We tabulate the density of states near the Fermi level, change in volume per atom and distance to the site's neighbours for 11 fluorine-doped crystals that contain carbon. Every entry was calculated. The method is PBEsol, and the program is the unnamed code.

```
crystal     crystal structure                     defect  DOS within 0.4 eV of the Fermi level (states/eV per atom)  change in volume (%)  mean distance to neighbours (Å)
Ti8C5                    R-3m  F-doped, cell of 26 atoms                                                      0.508                  0.39                           2.2410
HfC                 rock salt  F-doped, cell of 32 atoms                                                      0.197                  0.64                           2.4293
Ga2CO                     R3m  F-doped, cell of 28 atoms                                                      0.106                  2.22                           2.2600
TiC                 rock salt  F-doped, cell of 54 atoms                                                      0.200                  0.54                           2.2725
TiTaCN                    R3m  F-doped, cell of 28 atoms                                                      0.359                  1.32                           2.3837
ZrHfC2                   R-3m  F-doped, cell of 28 atoms                                                      0.198                  0.84                           2.4502
Nb2Cr2CN                 P4mm  F-doped, cell of 24 atoms                                                      0.504                  1.36                           2.2822
Ti6CN5                   C2/m  F-doped, cell of 24 atoms                                                      0.408                  1.68                           2.2724
ZrHfCO                    R3m  F-doped, cell of 28 atoms                                                      0.314                  1.02                           2.4503
Ti2CN                    R-3m  F-doped, cell of 28 atoms                                                      0.327                  1.48                           2.2776
Hf2Ti4C3N3                 Cm  F-doped, cell of 24 atoms                                                      0.354                  1.06                           2.3082
```

In this table, the change in volume per atom and the distance to the site's neighbours show no clear relation. Of all crystals here, F-doped Ga2CO has the largest change in volume per atom. Its value is 2.22 %. The smallest change in volume per atom is that of F-doped Ti8C5, at 0.39 %.